Calculated mean nearest-neighbour distance and work function across films with (11-20) faces

We compute the mean nearest-neighbour distance and work function of 19 films with (11-20) faces with PBE, using Quantum ESPRESSO, and collect the results in the table.

```
crystal          crystal structure   film  mean nearest-neighbour distance (Å)  work function (eV)
NbSiC2(11-20)                  R3m  4.8 Å                                 1.89                4.26
VB2(11-20)                  P6/mmm  9.0 Å                                 1.90                5.19
TiNbN2(11-20)                P-6m2  7.4 Å                                 2.05                3.90
WMoN2(11-20)              P6_3/mmc  4.3 Å                                 2.08                4.16
TiNbCN(11-20)                  R3m  9.3 Å                                 2.09                3.57
HfNbN2(11-20)                P-6m2  6.1 Å                                 2.10                3.94
TaC(11-20)                P6_3/mmc  7.4 Å                                 2.10                4.15
Nb3CN2(11-20)                P-6m2  6.0 Å                                 2.11                4.01
Hf4N3(11-20)                   R3m  6.4 Å                                 2.12                3.56
TaNbCN(11-20)                 P3m1  7.5 Å                                 2.14                4.19
Ti2BrN(11-20)                P-6m2  4.6 Å                                 2.18                3.41
BaZrO2(11-20)                  R3m  3.7 Å                                 2.21                2.24
FeNi(11-20)                   R-3m  6.3 Å                                 2.44                4.22
Ru(11-20)                      hcp  4.1 Å                                 2.48                4.44
RhRu(11-20)                   R-3m  6.7 Å                                 2.57                4.39
TaWMo(11-20)                  P3m1  4.5 Å                                 2.59                4.52
Rh(11-20)                      hcp  6.8 Å                                 2.62                4.57
TaAl(11-20)                   R-3m  5.8 Å                                 2.75                3.83
K2Ba3Sr3(11-20)                R3m  7.1 Å                                 4.25                2.36
```

Of all entries, VB2(11-20) has the largest work function, at 5.19 eV, and BaZrO2(11-20) has the smallest, at 2.24 eV. The mean nearest-neighbour distance does not follow the work function in any clear way here.